# Crystals of space group P1 that contain lead: Poisson's ratio, bulk modulus, lattice parameter b and Debye temperature

This memo reports Poisson's ratio, bulk modulus, lattice parameter b and Debye temperature for 9 crystals of space group P1 that contain lead. All values come from PET-OMat-S calculations in UPET.

| crystal | Poisson's ratio | bulk modulus (GPa) | b (Å) | elastic Debye temperature (K) |
|---|---|---|---|---|
| PtPb3P2 | 0.3585 | 50.14 | 6.328 | 147 |
| Si3Ge2SnPb2C4 | 0.3171 | 83.57 | 6.127 | 300 |
| Si3Ge2Sn2PbC4 | 0.3142 | 88.20 | 6.170 | 328 |
| SiSn6Pb5 | 0.3081 | 30.76 | 8.231 | 143 |
| Ba4Sn3PbS8 | 0.2943 | 22.92 | 6.352 | 164 |
| Ba4SnPb3S8 | 0.2768 | 27.54 | 6.349 | 177 |
| Si6PbC | 0.2706 | 85.96 | 6.488 | 412 |
| SiGe2Pb | 0.2693 | 48.48 | 8.487 | 235 |
| Si20Ge2SnPb | 0.2295 | 76.23 | 8.842 | 463 |

Crystals with a larger lattice parameter b mostly have a lower Poisson's ratio. One exception is SiSn6Pb5 compared with Ba4SnPb3S8. Its lattice parameter b is larger (8.231 Å against 6.349 Å), while its Poisson's ratio is higher (0.3081 against 0.2768).